Screening results: minimum direct gap and electron affinity for films with (001) faces that contain germanium

The table below lists the minimum direct gap and electron affinity of 7 films with (001) faces that contain germanium, all calculated with LDA in CP2K.

| crystal | crystal structure | film | minimum direct gap (eV) | electron affinity (eV) |
|---|---|---|---|---|
| Ge2Sn(001) | C2/m | 5.4 Å, H-capped | 1.2 | 3.5 |
| Ge2PbSe3(001) | – | 9 Å, Ge at the surface | 0.6 | 4.8 |
| Ge(001) | diamond | 10.0 Å, H-capped | 1.3 | 3.2 |
| SiGeO4(001) | P2_1/c | 9.3 Å | 2.6 | 4.9 |
| GeSn(001) | Pmma | 6.2 Å, H-capped | 0.9 | 4.1 |
| Al2Ge2O7(001) | C2/c | 9.1 Å | 3.7 | 4.5 |
| SiGe(001) | Pmma | 22.0 Å, H-capped | 0.6 | 3.6 |

In this table, the electron affinity and the minimum direct gap show no clear relation to each other.